Below are 16 crystals of three elements with their shear modulus, bulk modulus and longitudinal speed of sound, each calculated with PBEsol using the unnamed code.

```json
[
  {"crystal": "Cs2HfI6 (Fm-3m)", "shear modulus (GPa)": 6.0, "bulk modulus (GPa)": 11, "longitudinal speed of sound (km/s)": 1.9},
  {"crystal": "AlInS2 (C2/c)", "shear modulus (GPa)": 11.1, "bulk modulus (GPa)": 24, "longitudinal speed of sound (km/s)": 3.2},
  {"crystal": "HgCdTe2 (R3m)", "shear modulus (GPa)": 14.1, "bulk modulus (GPa)": 42, "longitudinal speed of sound (km/s)": 3.0},
  {"crystal": "LaLuF6 (P2/m)", "shear modulus (GPa)": 33.8, "bulk modulus (GPa)": 76, "longitudinal speed of sound (km/s)": 4.6},
  {"crystal": "Al4SbAs3 (Amm2)", "shear modulus (GPa)": 36.2, "bulk modulus (GPa)": 66, "longitudinal speed of sound (km/s)": 5.4},
  {"crystal": "Al2NiS4 (C2/m)", "shear modulus (GPa)": 43.8, "bulk modulus (GPa)": 91, "longitudinal speed of sound (km/s)": 6.5},
  {"crystal": "Y6Al2C (Fm-3m)", "shear modulus (GPa)": 45.4, "bulk modulus (GPa)": 63, "longitudinal speed of sound (km/s)": 5.2},
  {"crystal": "Sc2SeS (R-3m)", "shear modulus (GPa)": 50.4, "bulk modulus (GPa)": 98, "longitudinal speed of sound (km/s)": 6.0},
  {"crystal": "HfTiGe2 (P-6m2)", "shear modulus (GPa)": 59.9, "bulk modulus (GPa)": 126, "longitudinal speed of sound (km/s)": 4.8},
  {"crystal": "AlIn3N4 (P3m1)", "shear modulus (GPa)": 61.1, "bulk modulus (GPa)": 148, "longitudinal speed of sound (km/s)": 6.1},
  {"crystal": "Ta2Al5Pt (P4/mmm)", "shear modulus (GPa)": 62.8, "bulk modulus (GPa)": 152, "longitudinal speed of sound (km/s)": 5.1},
  {"crystal": "ZrAl2O5 (Cmcm)", "shear modulus (GPa)": 78.3, "bulk modulus (GPa)": 168, "longitudinal speed of sound (km/s)": 8.0},
  {"crystal": "Ga6AsN5 (P31m)", "shear modulus (GPa)": 86.5, "bulk modulus (GPa)": 155, "longitudinal speed of sound (km/s)": 6.7},
  {"crystal": "Nb4CN (P2_1/m)", "shear modulus (GPa)": 119.6, "bulk modulus (GPa)": 243, "longitudinal speed of sound (km/s)": 7.1},
  {"crystal": "Hf3VN4 (Pmmm)", "shear modulus (GPa)": 160.9, "bulk modulus (GPa)": 267, "longitudinal speed of sound (km/s)": 6.3},
  {"crystal": "Ti3NbN4 (Pmmm)", "shear modulus (GPa)": 199.0, "bulk modulus (GPa)": 309, "longitudinal speed of sound (km/s)": 9.5}
]
```

Ti3NbN4 shows the highest bulk modulus in the table, at 309 GPa, while Cs2HfI6 shows the lowest bulk modulus, at 11 GPa. The bulk modulus and the shear modulus mostly rise together: a higher bulk modulus usually comes with a higher shear modulus. LaLuF6 runs against this trend. Its bulk modulus is higher than that of Y6Al2C (76 GPa against 63 GPa), yet its shear modulus is lower (33.8 GPa against 45.4 GPa). The mean bulk modulus is 224 GPa for the 5 crystals that contain nitrogen and 83 GPa for all other entries.